Table of shear modulus and bulk modulus for crystals that contain arsenic

We calculated the shear modulus and bulk modulus of 16 crystals that contain arsenic with SevenNet-l3i5, using SevenNet 0.13.0, and collected the results in the table below. Unlike the other columns, the mean atomic mass is simply worked out from the formula.

```
crystal       structure  shear modulus (GPa)  bulk modulus (GPa)  mean atomic mass (u)
Ta2As3             C2/m                42.97                 103                 117.3
CdGeAs2            Aem2                15.66                  48                  83.7
ZrAs          rock salt                44.84                 123                  83.1
Zr3As4            I-43d                41.13                 138                  81.9
Ga5InSb3AsP2         Cm                26.19                  49                  80.5
AlGa2As3           Imm2                29.27                  61                  65.2
MnCrAs2          Pmc2_1                53.62                  98                  64.2
Ga4In2AsP5           Cm                36.28                  62                  61.5
Ga5AsP4            Imm2                37.16                  70                  54.7
Mn3Ni3AsP2          P-6                57.31                 163                  53.1
Al5As3P2            R3m                34.79                  75                  42.2
Al2AsP            F-43m                35.60                  78                  40.0
NaBeAs         P6_3/mmc                24.45                  43                  35.6
Li2SbAsO6            R3                32.03                  78                  30.7
KNa2AsO4          I-42m                18.85                  40                  28.0
Li2NbAsO6           R-3               105.41                 164                  27.8
```

- For the bulk modulus, the range runs from 40 GPa for KNa2AsO4 up to 164 GPa for Li2NbAsO6.
- Broadly speaking, the crystals whose bulk modulus is higher are also the ones whose shear modulus is higher.
- The trend does not hold for Zr3As4 and MnCrAs2. The bulk modulus is 138 GPa for Zr3As4 and 98 GPa for MnCrAs2, while the shear modulus is 41.13 GPa for Zr3As4, which is lower than the 53.62 GPa of MnCrAs2.
- The bulk modulus barely differs between Mn3Ni3AsP2 (163 GPa) and Li2NbAsO6 (164 GPa), yet the shear modulus is 57.31 GPa for the first and 105.41 GPa for the second.